The volume per atom and electron mean free path at 300 K of crystals that contain zirconium

Calculations with r2SCAN, run in the unnamed plane-wave code, supply the volume per atom and electron mean free path at 300 K of the 8 crystals that contain zirconium in the table.

| crystal | structure | volume per atom (Å³) | electron mean free path at 300 K (nm) |
|---|---|---|---|
| Zr2TaSi2 | P4/mbm | 17.62 | 13.29 |
| ZrIr3 | Cu3Au type | 15.46 | 11.21 |
| ZrNbCN | R3m | 11.74 | 3.08 |
| Zr2TiN3 | P-3m1 | 11.21 | 3.87 |
| Zr2GaSb3 | P-4m2 | 22.61 | 8.07 |
| Zr4BN3 | Pm-3m | 12.62 | 6.17 |
| Zr3C2 | P-3m1 | 15.74 | 5.68 |
| ZrTaN | P4/nmm | 14.46 | 6.25 |

As a rule, the crystals with the larger volume per atom also show the longer electron mean free path at 300 K. Zr3C2 and ZrTaN run against this trend: Zr3C2 has the larger volume per atom (15.74 Å³ against 14.46 Å³), yet its electron mean free path at 300 K is shorter, 5.68 nm against 6.25 nm. Zr2TaSi2 has the longest electron mean free path at 300 K in the table, 13.29 nm, and ZrNbCN the shortest, 3.08 nm. With almost equal volume per atom (15.46 Å³ for ZrIr3, 15.74 Å³ for Zr3C2), the two crystals still reach quite different values of electron mean free path at 300 K, 11.21 nm and 5.68 nm.